Calculated volume per atom, formation energy and density for crystals of space group Cm

The table gives volume per atom, formation energy and density for 11 crystals of space group Cm, calculated with PBE in the unnamed plane-wave code. The mean atomic masses are fixed by the formulas and were not calculated.

```
crystal        volume per atom (Å³)  formation energy (eV/atom)  density (g/cm³)  mean atomic mass (u)
Cs4NbBiBr9Cl3                  40.7                       -1.46              3.8                 92.17
MgZnCd4Te6                     34.8                       -0.52              5.2                108.74
GeSnSb2Te5                     33.4                       -0.11              5.9                119.21
Si5GePb2                       25.4                        0.30              5.1                 78.43
In4As2PN                       24.9                       -0.05              5.5                 81.76
LaScTa2S8                      24.6                       -1.26              4.5                 66.85
AlGa2In3P6                     23.5                       -0.34              4.1                 58.06
GaB5Sb3As3                     17.6                        0.28              5.6                 59.48
LaScTa2O8                      13.9                       -3.14              6.7                 56.15
Al2GaN3                        11.0                       -1.06              4.2                 27.62
Sc2AlGa3N6                     10.7                       -0.75              5.3                 34.18
```

- Broadly, volume per atom rises with mean atomic mass.
- An exception is GeSnSb2Te5. Its mean atomic mass, 119.21 u, is higher than that of Cs4NbBiBr9Cl3, 92.17 u, but its volume per atom, 33.4 Å³, is smaller than the 40.7 Å³ of Cs4NbBiBr9Cl3.
- The 4 crystals that contain gallium have a mean volume per atom of 15.7 Å³, the others one of 28.2 Å³.